The table lists the c-axis phonon-limited resistivity at 300 K, lattice parameter a and density of states near the Fermi level of 10 crystals of space group P-6m2, calculated with PBEsol in ABINIT. Mean atomic masses are taken from the formulas, not from the calculations.

```
crystal	mean atomic mass (u)	c-axis phonon-limited resistivity at 300 K (μΩ cm)	a (Å)	DOS within 0.2 eV of the Fermi level (states/eV per atom)
WMoC2	76	10	2.896	0.18
HfTiN2	64	11	3.029	0.27
W2SiC	102	12	2.970	0.32
HfNbN2	75	16	3.024	0.34
SrAlSi	48	104	4.239	0.41
Mo2GeC	69	14	2.980	0.41
Mo2AsP	74	10	3.252	0.43
TiAl2Ag	52	64	2.885	0.46
ZrMoN2	54	91	2.978	0.52
TiNbN2	42	59	2.907	0.61
```

The 3 crystals that contain carbon have a mean c-axis phonon-limited resistivity at 300 K of 12 μΩ cm, the others one of 51 μΩ cm. Crystals with a higher mean atomic mass mostly have a lower c-axis phonon-limited resistivity at 300 K. One exception is HfNbN2. Its mean atomic mass is higher than that of HfTiN2, 75 u against 64 u, but its c-axis phonon-limited resistivity at 300 K is higher, 16 μΩ cm against 11 μΩ cm.